The band gaps below were calculated for 15 crystals of space group R3 with PBE, using SIESTA. Structures come from an earlier relaxation with r2SCAN. Mean atomic mass is fixed by the formula and is not a result of the calculations.

\begin{tabular}{lrr}
\hline
crystal & band gap (eV) & mean atomic mass (u) \\
\hline
Mg2HfGeO6 & 4.278 & 39.6 \\
Y2AlInO6 & 3.805 & 41.6 \\
Mg2TiGeO6 & 3.249 & 26.5 \\
MgZrCdGeO6 & 3.126 & 39.7 \\
MgHfCdGeO6 & 3.056 & 48.4 \\
Mg2GeSnO6 & 2.593 & 33.6 \\
YAlIn2O6 & 2.367 & 44.2 \\
AlIn3O6 & 1.767 & 46.7 \\
Cd2SiSnO6 & 1.681 & 46.8 \\
LaScFeBiO6 & 0.959 & 54.5 \\
Co4Si3Ge & 0.000 & 49.1 \\
Al3Pd4Si & 0.000 & 66.8 \\
Al3Pd4Sn & 0.000 & 78.2 \\
Al3Pd4Pb & 0.000 & 89.2 \\
Al3Pd4Ge & 0.000 & 72.4 \\
\hline
\end{tabular}

Of the crystals, 10 contain oxygen. Their mean band gap is 2.688 eV, against 0.000 eV for the others. A larger band gap tends to go with a lower mean atomic mass. Y2AlInO6 and Mg2GeSnO6 are an exception. With 3.805 eV against 2.593 eV, Y2AlInO6 has the larger band gap, yet its mean atomic mass of 41.6 u is higher than the 33.6 u of Mg2GeSnO6. Mg2HfGeO6 and Mg2TiGeO6 are another exception: Mg2HfGeO6 has the larger band gap (4.278 eV against 3.249 eV), but its mean atomic mass is higher (39.6 u against 26.5 u). Measured band gaps are usually larger than those calculated with PBE. Calculations like these leave open whether all the crystals can be made. Some of them exist only on paper.